For 10 crystals that contain zirconium I calculated the mean nearest-neighbour distance and density with rigid-ion Morse, using LAMMPS 22 Jul 2025. The results are in the table. The mean atomic mass in the table is not a calculated result. It follows from the formula.

| crystal | mean nearest-neighbour distance (Å) | mean atomic mass (u) | density (g/cm³) |
|---|---|---|---|
| Ba2ZrSnO6 (I4/m) | 2.24 | 58.06 | 6.70 |
| BaZr2O5 (C2/m) | 2.15 | 49.97 | 5.41 |
| Sr2ZrTiO6 (P4/m) | 2.13 | 41.03 | 5.18 |
| Sr2ZrO4 (Pbam) | 2.22 | 47.21 | 5.08 |
| ZrTiGe2O8 (P2) | 1.86 | 34.36 | 4.95 |
| ZrTiO4 (P2_12_12) | 1.97 | 33.85 | 4.88 |
| ZrSiO4 (P2_1/c) | 1.83 | 30.55 | 4.85 |
| ZrSiO4 (P-42_1m) | 1.88 | 30.55 | 4.82 |
| SrCaZrTiO6 (I-4) | 2.09 | 36.28 | 4.76 |
| Li8ZrO6 (R-3) | 1.97 | 16.18 | 2.94 |

On the whole, the mean atomic mass is higher where the density is higher. ZrTiO4 and SrCaZrTiO6 go against this. ZrTiO4 has the higher density of the two, 4.88 g/cm³ compared with 4.76 g/cm³, but its mean atomic mass, 33.85 u, is lower than the 36.28 u of SrCaZrTiO6. Reminder for myself: density equals mean atomic mass divided by volume per atom, and with u and Å³ the conversion factor to g/cm³ is 1.6605. Ba2ZrSnO6 has the highest density in the table, 6.70 g/cm³, and Li8ZrO6 has the lowest density, 2.94 g/cm³.